The density and volume per atom shown for these 12 crystals that contain platinum are calculated values, obtained with PBE in GPAW. One column stands apart: the mean atomic mass follows from the composition, not from the calculations.

| crystal | structure | density (g/cm³) | mean atomic mass (u) | volume per atom (Å³) |
|---|---|---|---|---|
| Cu2Pt | C2/m | 13.305 | 107.39 | 13.4 |
| CoNiPt2Si4 | Pm | 9.422 | 77.52 | 13.7 |
| LiPdPt6 | P4/mmm | 17.713 | 160.48 | 15.0 |
| PtRe | Pmma | 21.014 | 190.65 | 15.1 |
| NiPtRu2Ge4 | Pm | 10.242 | 93.30 | 15.1 |
| Al6CoPt | P-6m2 | 5.682 | 51.99 | 15.2 |
| NiPtGe2 | Pmc2_1 | 10.857 | 99.76 | 15.3 |
| Pd2Pt | I4/mmm | 14.690 | 135.97 | 15.4 |
| Mg2GaPt | F-43m | 7.840 | 78.35 | 16.6 |
| AuPt | Cmmm | 19.152 | 196.03 | 17.0 |
| CdPtS2 | P4/mmm | 8.495 | 92.90 | 18.2 |
| PtSnPbC | P3m1 | 10.233 | 133.25 | 21.6 |

The largest volume per atom in the table belongs to PtSnPbC, at 21.6 Å³, and the smallest volume per atom to Cu2Pt, at 13.4 Å³. As far as this table goes, density and volume per atom appear unrelated. To get the density in g/cm³, take the mean atomic mass in u, divide it by the volume per atom in Å³, and multiply the result by 1.6605. With densities of 10.242 g/cm³ and 10.233 g/cm³, NiPtRu2Ge4 and PtSnPbC are almost level in density, but not in volume per atom, where they reach 15.1 Å³ and 21.6 Å³.